The following table gives the volume per atom and elastic constant C11 for 6 crystals that contain tantalum. These values come from LDA calculations carried out in SIESTA 5.4.2.

| crystal | volume per atom (Å³) | C11 (GPa) |
|---|---|---|
| Li2TaNbO6 (R-3) | 10.3 | 287 |
| TaN (rock salt) | 10.3 | 819 |
| ZrTaC2 (P4/mmm) | 11.5 | 575 |
| TaNiSi (half-Heusler) | 14.4 | 331 |
| TaMoS4 (P-6m2) | 17.6 | 228 |
| TaAu3S4 (P-43m) | 24.7 | 88 |

A higher elastic constant C11 is, in most cases, accompanied by a smaller volume per atom. The trend does not hold for ZrTaC2 and Li2TaNbO6. Although the elastic constant C11 of ZrTaC2 is higher (575 GPa compared with 287 GPa), its volume per atom is larger, at 11.5 Å³ against 10.3 Å³.